Results for crystals of space group Pmmm that contain ruthenium: shear modulus, lattice parameter a and density

Below are calculated values for 6 crystals of space group Pmmm that contain ruthenium. The table gives the shear modulus, lattice parameter a and density, computed with PBEsol in the unnamed plane-wave code.

```
crystal      shear modulus (GPa)  a (Å)  density (g/cm³)
IrRuWMo                    168.0  3.850            16.37
Al4NiPtIrRu                 92.1  3.022            10.40
CoNiRu2                    152.1  2.569            11.18
Al4NiIr2Ru                 122.4  2.962            10.47
Co2NiRuSi8                  64.6  3.777             5.29
Al4NiPt2Ru                  64.9  3.111            10.25
```

The order by density and the order by shear modulus are identical, without exception.

These calculations do not show whether all of these crystals can be made. Some exist only on paper.